Calculated band gap and maximum zone-centre phonon frequency without LO shift for crystals of space group Cmcm

Entries: 9 crystals of space group Cmcm. Columns: band gap and maximum zone-centre phonon frequency without LO shift, as calculated with PBEsol in VASP 6.6.1.

```
crystal,band gap (eV),"max. phonon at Γ, no LO shift (cm⁻¹)"
CaSn,0.00,183.3
YMgRu,0.00,358.5
LiI,3.95,250.4
BaSn,0.00,144.5
CsCuCl2,2.10,268.1
CsAuSe,1.61,233.9
BaS2,1.10,463.8
SrSn,0.00,151.3
NbSi2,0.00,445.3
```

The maximum zone-centre phonon frequency without LO shift spans 144.5 cm⁻¹ (BaSn) to 463.8 cm⁻¹ (BaS2). Across these entries the band gap and the maximum zone-centre phonon frequency without LO shift vary without a clear pattern between them. Going down the group in CaSn 183.3 cm⁻¹, SrSn 151.3 cm⁻¹, BaSn 144.5 cm⁻¹, the maximum zone-centre phonon frequency without LO shift goes down at each step.